### The net spin moment per atom and mean nearest-neighbour distance of films with (001) faces

The table collects calculated net spin moment per atom and mean nearest-neighbour distance for 9 films with (001) faces. The method was PBE, and the unnamed program.

```
crystal          crystal structure                     film  net moment per atom (μB)  mean nearest-neighbour distance (Å)
MnMoO4(001)                   P2/c                    5.0 Å                     0.833                               1.8127
Ba2MnO3(001)                  C2/c                   12.7 Å                     0.833                               2.1943
GaMo4S8(001)                 F-43m                    9.8 Å                     0.064                               2.3262
Fe(001)                        fcc                    7.0 Å                     2.554                               2.4627
Fe3Ni2(001)                   C2/m                   16.5 Å                     1.851                               2.4627
Fe3Co2Sb10(001)                  –   8 Å, Co at the surface                     0.348                               2.4972
TiAl5Co(001)                     –  13 Å, Ti at the surface                     0.040                               2.5480
MnTe2(001)                   Fd-3m                    5.5 Å                     1.006                               2.6100
MnCr2Te6(001)                    –   8 Å, Cr at the surface                     0.804                               2.6280
```

Ordering the crystals by mean nearest-neighbour distance does not bring any evident order to their net spin moment per atom. Dividing the table into the 3 crystals that contain iron and those that do not gives mean net spin moment per atom values of 1.584 μB and 0.597 μB respectively. The net spin moment per atom ranges from 0.040 μB for TiAl5Co(001) to 2.554 μB for Fe(001).